Crystals that contain tellurium, calculated band gaps

The 10 crystals that contain tellurium in the table come with their band gaps. These are LDA results from CP2K 2026.2. The crystal structures were relaxed beforehand with HSE06. The mean atomic mass follows directly from each formula.

```
crystal         structure  mean atomic mass (u)  band gap (eV)
Al3AgAsPTe2    I2_12_12_1                  68.7          0.663
MgTe            NiAs type                  76.0          0.637
SnPb6Te7             R-3m                 161.1          0.579
Al6Ag2AsP3Te4        Fmm2                  66.0          0.571
GeSn4Te5               I4                 118.5          0.540
Al3AgP2Te2          P-4m2                  63.2          0.492
Zn4CdTeSe4           Imm2                  81.7          0.414
Mg6Te5Se             C2/m                  71.9          0.200
Zn2HgTe3               P1                 119.0          0.000
Zn2Cd3Te3S2           R3m                  91.5          0.000
```

Sorting by band gap does not bring any clear order into the mean atomic mass. Among the entries, 3 contain zinc. Their band gap averages 0.138 eV, while the other crystals average 0.526 eV. The band gap of SnPb6Te7 (0.579 eV) is close to that of Al6Ag2AsP3Te4 (0.571 eV). The mean atomic mass, however, is 161.1 u for SnPb6Te7 and 66.0 u for Al6Ag2AsP3Te4.